# Table of computed substitution energy, distance to the site's neighbours and change in volume per atom for point defects in crystals that contain aluminium

For 8 point defects in crystals that contain aluminium, the substitution energy, distance to the site's neighbours and change in volume per atom given here were obtained from calculations with PBE+D3(BJ), performed in CP2K.

| crystal | crystal structure | defect | substitution energy (eV) | mean distance to neighbours (Å) | change in volume (%) |
|---|---|---|---|---|---|
| AlCuTe2 | I-42d | Zn-doped, cell of 32 atoms | 0.32 | 2.6351 | -0.2 |
| Al2Ga2PN3 | P3m1 | S-doped, cell of 32 atoms | -0.44 | 2.3097 | 0.1 |
| Al2GaSb3 | P3m1 | Sn-doped, cell of 24 atoms | 0.76 | 2.6500 | 0.2 |
| Al2SbAs | P-4m2 | Ge-doped, cell of 32 atoms | 1.28 | 2.6407 | 0.7 |
| AlGaInP3 | P3m1 | Cd-doped, cell of 36 atoms | 1.45 | 2.5548 | 0.9 |
| GaAlAs2 | P-4m2 | In-doped, cell of 32 atoms | 0.34 | 2.6170 | 1.4 |
| Al4AsP3 | R3m | Sb-doped, cell of 32 atoms | 1.18 | 2.5573 | 1.6 |
| CaAlF5 | C2/c | Ge-doped, cell of 28 atoms | 6.43 | 2.0195 | 3.2 |

The highest substitution energy in the table belongs to Ge-doped CaAlF5, with 6.43 eV. The lowest substitution energy is that of S-doped Al2Ga2PN3, with -0.44 eV. In general, the substitution energy tends to be higher where the change in volume per atom is larger. One deviation concerns In-doped GaAlAs2 and Ge-doped Al2SbAs. The change in volume per atom is larger for In-doped GaAlAs2, at 1.4 % against 0.7 %, but the substitution energy of In-doped GaAlAs2, 0.34 eV, is lower than that of Ge-doped Al2SbAs, 1.28 eV. All defects considered are neutral, with energies given relative to the pure elements as the source and sink of atoms.